Computed values of maximum atomic spin moment and density of states near the Fermi level for crystals that contain molybdenum

The following table contains calculated maximum atomic spin moment and density of states near the Fermi level for 9 crystals that contain molybdenum. The calculations used LDA as implemented in GPAW 26.7.0. Before these calculations, the structures had been relaxed with rev-vdW-DF2. The mean atomic mass is determined by the formula and requires no calculation.

| crystal | structure | mean atomic mass (u) | max. spin moment of an atom (μB) | DOS within 0.2 eV of the Fermi level (states/eV per atom) |
|---|---|---|---|---|
| VMoTe2Se2 | P3m1 | 93.3 | 0.6 | 0.4 |
| VMoTeSe3 | P3m1 | 85.2 | 0.6 | 0.5 |
| VMoCl4 | P2/m | 48.1 | 1.6 | 0.5 |
| CrMoTe4 | P-6m2 | 109.7 | 1.9 | 0.6 |
| VMoSe2S2 | P-6m2 | 61.5 | 0.3 | 0.6 |
| ReMoSe4 | P-6m2 | 99.7 | 0.0 | 0.6 |
| TiMoTe2S2 | P-6m2 | 77.2 | 0.1 | 0.8 |
| MoSbF | P-6m2 | 78.9 | 1.6 | 0.9 |
| MoPI | P-6m2 | 84.6 | 1.4 | 1.0 |

The maximum atomic spin moment does not vary in any consistent way with the density of states near the Fermi level among these crystals. For the 4 crystals that contain selenium, the maximum atomic spin moment averages 0.4 μB. The remaining crystals average 1.3 μB. The maximum atomic spin moment is largest for CrMoTe4, at 1.9 μB, and smallest for ReMoSe4, at 0.0 μB.